Mean nearest-neighbour distance, minimum optical phonon frequency and maximum zone-centre phonon frequency without LO shift across a set of crystals of two elements

These 11 crystals of two elements are listed with their mean nearest-neighbour distance, minimum optical phonon frequency and maximum zone-centre phonon frequency without LO shift, which we calculated with PET-OMAD-S+D3(BJ) in UPET.

```
crystal  structure  mean nearest-neighbour distance (Å)  min. optical phonon at Γ (cm⁻¹)  max. phonon at Γ, no LO shift (cm⁻¹)
Sb2Se3        R-3m                                2.807                               55                                   205
GaSb      wurtzite                                2.610                               36                                   225
GaAs      wurtzite                                2.424                               47                                   266
OsGe         P2_13                                2.432                               87                                   311
RuS2          Pa-3                                2.223                              180                                   437
SiS2        P6_222                                2.131                              -64                                   594
ZrO2      I4_1/amd                                2.054                              115                                   616
SbO2          C2/c                                2.002                               79                                   754
TiO2        P3_221                                1.800                               30                                   979
Si3N4       P6_3/m                                1.730                              170                                  1043
CaC2          C2/c                                1.678                              114                                  1871
```

Looking at mean nearest-neighbour distance, the range runs from 1.678 Å for CaC2 up to 2.807 Å for Sb2Se3. On the whole, the crystals with a larger mean nearest-neighbour distance are the ones with a lower maximum zone-centre phonon frequency without LO shift. The trend fails for OsGe and GaAs. OsGe leads in mean nearest-neighbour distance, 2.432 Å to 2.424 Å, and yet its maximum zone-centre phonon frequency without LO shift of 311 cm⁻¹ is higher than the 266 cm⁻¹ of GaAs.

Negative values in the phonon column are how imaginary frequencies are listed. Any such value means the structure is unstable in this form.